# Crystals of space group F-43m: maximum atomic spin moments

This table reports calculated maximum atomic spin moments for 17 crystals of space group F-43m. The calculations were made with HSE06 in VASP 6.6.1. Before these calculations, I relaxed the crystal structures with r2SCAN. Unlike the other columns, the mean atomic mass was not calculated but derived from the formula of each crystal.

| crystal | max. spin moment of an atom (μB) | mean atomic mass (u) |
|---|---|---|
| AlMo4S8 | 0.230 | 51 |
| Cu6SiO8 | 0.662 | 36 |
| SrCaZrVO6 | 1.004 | 37 |
| NaVAgF6 | 1.020 | 33 |
| SrZrVPbO6 | 1.026 | 53 |
| VTlAgF6 | 1.046 | 53 |
| VInAgF6 | 1.051 | 43 |
| V4GaS8 | 1.426 | 41 |
| V4GaSe8 | 1.535 | 70 |
| SrNiWPbO6 | 1.739 | 63 |
| BaSrNiWO6 | 1.744 | 56 |
| V4GaTe8 | 2.107 | 100 |
| ZnCr4CoO8 | 2.910 | 33 |
| MgCr4CoO8 | 2.910 | 30 |
| CaCr4CoO8 | 2.918 | 31 |
| Cr4CdCoO8 | 2.919 | 36 |
| Mn2AlCo | 3.738 | 49 |

At 3.738 μB, the maximum atomic spin moment of Mn2AlCo is the largest in the set. The smallest maximum atomic spin moment belongs to AlMo4S8, with 0.230 μB. I find no clear connection between the maximum atomic spin moment and the mean atomic mass of these crystals.